Minimum optical phonon frequency and lattice parameter a calculated for crystals with the fluorite structure

The following table reports calculated minimum optical phonon frequency and lattice parameter a for 9 crystals with the fluorite structure, obtained with AM05 in VASP.

| crystal | min. optical phonon at Γ (cm⁻¹) | a (Å) |
|---|---|---|
| LuH2 | 998.32 | 4.97 |
| CoSi2 | 346.27 | 5.30 |
| NiSi2 | 316.36 | 5.38 |
| CaF2 | 237.63 | 5.45 |
| RuSi2 | 272.00 | 5.62 |
| SrF2 | 204.12 | 5.80 |
| TiSi2 | 191.19 | 5.86 |
| CaCl2 | 147.04 | 6.68 |
| LuBr2 | 108.02 | 6.81 |

Among the crystals considered, LuH2 has the highest minimum optical phonon frequency (998.32 cm⁻¹), whereas LuBr2 has the lowest minimum optical phonon frequency (108.02 cm⁻¹). The lattice parameter a and the minimum optical phonon frequency are inversely correlated: where the lattice parameter a is larger, the minimum optical phonon frequency is usually lower. This trend is not without exceptions. RuSi2 has a larger lattice parameter a than CaF2 (5.62 Å against 5.45 Å), yet its minimum optical phonon frequency is higher (272.00 cm⁻¹ against 237.63 cm⁻¹).